For this sheet I ran PBE+U calculations in VASP 6.6.1 on 15 crystals of space group Cm that contain oxygen. The table gives the resulting formation energy and net spin moment per atom.

```
crystal       formation energy (eV/atom)  net moment per atom (μB)
Li4Ti5Ni3O16                      -2.653                     0.143
Nb5VCr3O21                        -2.603                     0.200
CaMg2Fe2O5                        -2.455                     0.000
V8Mn3NiO16                        -2.357                     0.107
Nb2MnPb3O9                        -2.322                     0.333
Cr8Cd3NiO16                       -2.109                     0.071
V3Fe2NiO8                         -2.070                     0.071
LiV4Bi5O18                        -2.069                     0.000
MgZn8NiO10                        -1.827                     0.100
V2CuAgO4                          -1.807                     0.500
AlGaNi3O6                         -1.750                     0.000
Rb4Cr2O5                          -1.747                     0.000
Na8Fe5O10                         -1.596                     0.783
Zn4FeCo3O8                        -1.550                     0.438
Cs5RbMn2O5                        -1.470                     0.000
```

Knowing the formation energy of a crystal in this table tells me little about its net spin moment per atom. The formation energy is highest for Cs5RbMn2O5, with -1.470 eV/atom, and lowest for Li4Ti5Ni3O16, with -2.653 eV/atom. Whether all of these crystals can be made is not something these calculations show, and some exist only on paper.